**Calculated surface energy, work function, band gap and mean nearest-neighbour distance for films that contain indium**

We now look at 10 films that contain indium. Their surface energy, work function, band gap and mean nearest-neighbour distance, as given below, come from PBE calculations carried out in VASP.

```
crystal	crystal structure	film	surface energy (J/m²)	work function (eV)	band gap (eV)	mean nearest-neighbour distance (Å)
InNi4Sb(11-20)	P-6m2	4.3 Å	0.95	4.45	0.000	2.530
ZrInCN(110)	P4/mmm	7.0 Å	0.90	3.66	0.000	2.246
In2Ni3Sb2(001)	C2/m	10.3 Å	0.85	4.46	0.000	2.571
AlInCu(110)	half-Heusler	6.5 Å	0.84	4.27	0.000	2.630
YInN2(110)	P4/mmm	7.2 Å	0.80	3.73	0.000	2.350
Li3In(110)	Fm-3m	4.7 Å	0.56	3.13	0.000	2.869
In2Cu(010)	C2/m	5.3 Å	0.46	4.01	0.000	2.650
InBi(100)	P4/nmm	9.9 Å	0.37	3.95	0.000	3.140
In2AuSn2(001)	C2/m	6.4 Å	0.28	4.10	0.000	2.964
InHg3(100)	Pmmn	5.7 Å	0.18	3.90	0.000	3.259
```

Among these crystals, InNi4Sb(11-20) has the highest surface energy, at 0.95 J/m², and InHg3(100) the lowest surface energy, at 0.18 J/m². Crystals with a larger mean nearest-neighbour distance mostly have a lower surface energy, although this is a tendency rather than a strict rule. Not every pair follows this. Although In2Ni3Sb2(001) has a larger mean nearest-neighbour distance than YInN2(110) (2.571 Å against 2.350 Å), its surface energy is higher (0.85 J/m² against 0.80 J/m²). AlInCu(110) and In2Cu(010) have nearly the same mean nearest-neighbour distance (2.630 Å and 2.650 Å), yet their values of surface energy differ clearly: 0.84 J/m² against 0.46 J/m².